# Films that contain platinum and their density of states near the Fermi level, work function, surface energy and mean nearest-neighbour distance

For 9 films that contain platinum we ran PBEsol calculations in the unnamed plane-wave code. The table shows the resulting density of states near the Fermi level, work function, surface energy and mean nearest-neighbour distance.

\begin{tabular}{lrrrrrr}
\hline
crystal & crystal structure & film & DOS within 0.2 eV of the Fermi level (states/eV per atom) & work function (eV) & surface energy (J/m²) & mean nearest-neighbour distance (Å) \\
\hline
PtAs(10-10) & NiAs type & 6.7 Å & 0.606 & 4.930 & 0.703 & 2.5412 \\
BaPtSi3(100) & I4mm & 4.4 Å & 0.574 & 3.546 & 0.986 & 2.6001 \\
Pt4B(0001) & R-3m & 10.5 Å & 0.717 & 5.526 & 1.480 & 2.2748 \\
Pt3O4(111) & Pm-3n & 6.4 Å & 0.828 & 5.525 & 1.639 & 1.9303 \\
PtSi(110) & Pnma & 9.1 Å & 0.338 & 4.851 & 1.676 & 2.3678 \\
Pd2Pt7(0001) & P-31m & 13.5 Å & 2.073 & 5.824 & 1.768 & 2.7470 \\
Pt3Rh(111) & Cu3Au type & 6.7 Å & 2.238 & 5.689 & 2.050 & 2.7174 \\
Fe3Ni2Pt(100) & Pmma & 3.6 Å & 1.014 & 4.838 & 2.602 & 2.4022 \\
Ni2PtRu3(100) & Pmma & 7.4 Å & 1.704 & 5.202 & 2.782 & 2.4762 \\
\hline
\end{tabular}

If you compare pairs of crystals, the one with the higher density of states near the Fermi level mostly also has the larger work function. Compare Fe3Ni2Pt(100) with PtAs(10-10): Fe3Ni2Pt(100) has a higher density of states near the Fermi level (1.014 states/eV per atom versus 0.606 states/eV per atom), and still its work function of 4.838 eV is smaller than the 4.930 eV of PtAs(10-10). We see the same kind of exception with Ni2PtRu3(100) and Pt4B(0001). With 1.704 states/eV per atom, Ni2PtRu3(100) has a higher density of states near the Fermi level than Pt4B(0001) at 0.717 states/eV per atom, but Ni2PtRu3(100) has a work function of 5.202 eV, which is smaller than the 5.526 eV found for Pt4B(0001).